### Table of gap between filled and empty levels and maximum shift of a host atom for point defects in crystals that contain carbon

We calculate the gap between filled and empty levels and maximum shift of a host atom of 13 point defects in crystals that contain carbon with GFN1-xTB, using tblite, and collect the results in the table below.

```
crystal    crystal structure                                                                         defect  gap between filled and empty levels (eV)  max. shift of a host atom (Å)
Si5PbC6                 P3m1                                               O interstitial, cell of 37 atoms                                     1.799                           0.63
Si4PbC5                  R3m                                      C vacancy (site 2 of 5), cell of 29 atoms                                     0.346                           0.36
TiSi4C5                  R3m                                     Si vacancy (site 1 of 4), cell of 39 atoms                                     0.350                           0.41
Si7SnC8                   Cm                                     Si vacancy (site 5 of 7), cell of 31 atoms                                     0.089                           0.36
Si4GeC5                I-4m2                                            Si-on-Ge antisite, cell of 50 atoms                                     2.022                           0.07
SiC3                     R3m  C-on-Si antisite, −0.75% biaxial strain in the (0001) plane, cell of 28 atoms                                     2.293                           0.21
Si6Ge5C                 Pmm2                                                    C vacancy, cell of 47 atoms                                     0.000                           0.37
Si3PbC4                 Pmm2                                     C vacancy (next to 2 Si), cell of 31 atoms                                     0.000                           0.31
Si4SnC5                  R3m                                      C vacancy (site 2 of 5), cell of 29 atoms                                     0.062                           0.31
Si2GeSnC4                 Pm                                            Ge-on-Sn antisite, cell of 32 atoms                                     1.810                           0.14
GeC7                   P-43m                                              Li interstitial, cell of 65 atoms                                     0.000                           0.18
SiGe2C3                   Cm                               Si-on-C antisite (site 3 of 3), cell of 36 atoms                                     0.595                           0.29
C                       R-3m   Li interstitial, −0.75% biaxial strain in the (0001) plane, cell of 33 atoms                                     0.000                           0.21
```

The maximum shift of a host atom ranges from 0.07 Å for the Si-on-Ge antisite in Si4GeC5 up to 0.63 Å for the O interstitial in Si5PbC6. This set of crystals shows no clear link between maximum shift of a host atom and gap between filled and empty levels. The 3 crystals that contain lead have a mean maximum shift of a host atom of 0.43 Å. The others average 0.26 Å.